**Effective electron mass and static permittivity of crystals that contain indium**

This table gives effective electron mass and static permittivity for 11 crystals that contain indium. Calculations done in the unnamed code at the r2SCAN level.

| crystal | electron mass (mₑ) | static relative permittivity |
|---|---|---|
| ScInN2 (P4/mmm) | 0.135 | 51.70 |
| GaInO3 (P6_3/mmc) | 0.223 | 11.77 |
| AlIn3O6 (R3) | 0.237 | 12.36 |
| Mg2InAgS4 (I-42m) | 0.239 | 7.45 |
| Sc3AlIn2N6 (P31m) | 0.250 | 12.37 |
| AlInBN3 (P3m1) | 0.274 | 27.45 |
| Al2GaInO6 (Cm) | 0.321 | 13.64 |
| Al2GaInO6 (R3) | 0.332 | 12.39 |
| Li2AlInSeS3 (P1) | 0.369 | 7.30 |
| Sc2AlInO6 (R3) | 0.512 | 15.20 |
| LuTa2InO8 (P2) | 1.905 | 17.91 |

In this table, effective electron mass does not track static permittivity in any visible way. For effective electron mass, LuTa2InO8 is at the top with 1.905 mₑ and ScInN2 at the bottom with 0.135 mₑ.